## Table of degree of spin polarisation near the Fermi level and net spin moment per atom for crystals that contain titanium

The degree of spin polarisation near the Fermi level and net spin moment per atom in the following table are calculated values. They were obtained with SCAN in VASP for 10 crystals that contain titanium. The crystal structures were relaxed beforehand with PBE, a different method from the one used for these calculations. Keep in mind that the mean atomic mass is given by the formula. It is not an output of the calculations.

| crystal | mean atomic mass (u) | degree of spin polarisation (%) | net moment per atom (μB) |
|---|---|---|---|
| TiVO4 (Imm2) | 27 | 100 | 0.17 |
| TiCrC2 (P4/mmm) | 31 | 66 | 0.44 |
| YScTi2O6 (P3m1) | 33 | 100 | 0.20 |
| TiNbO4 (R-3m) | 34 | 100 | 0.17 |
| Sm2TiAlO6 (P4/mmm) | 47 | 98 | 1.10 |
| Ti3Co3SiGe2 (P-62m) | 55 | 8 | 0.16 |
| TiIrO3 (R3c) | 58 | 97 | 0.20 |
| Ba2TiTaO6 (P4/mmm) | 60 | 34 | 0.07 |
| Hf2TiVN4 (P2/m) | 64 | 38 | 0.21 |
| TiTaAg2 (P4/mmm) | 111 | 14 | 0.23 |

Among the crystals in the table, 6 contain oxygen. Their mean degree of spin polarisation near the Fermi level is 88 %, compared with 32 % for all others. On the whole, the degree of spin polarisation near the Fermi level falls as the mean atomic mass rises: where the mean atomic mass is higher, the degree of spin polarisation near the Fermi level is mostly lower. One exception is Hf2TiVN4, whose mean atomic mass of 64 u is higher than the 55 u of Ti3Co3SiGe2, whilst its degree of spin polarisation near the Fermi level, 38 %, is higher than 8 %.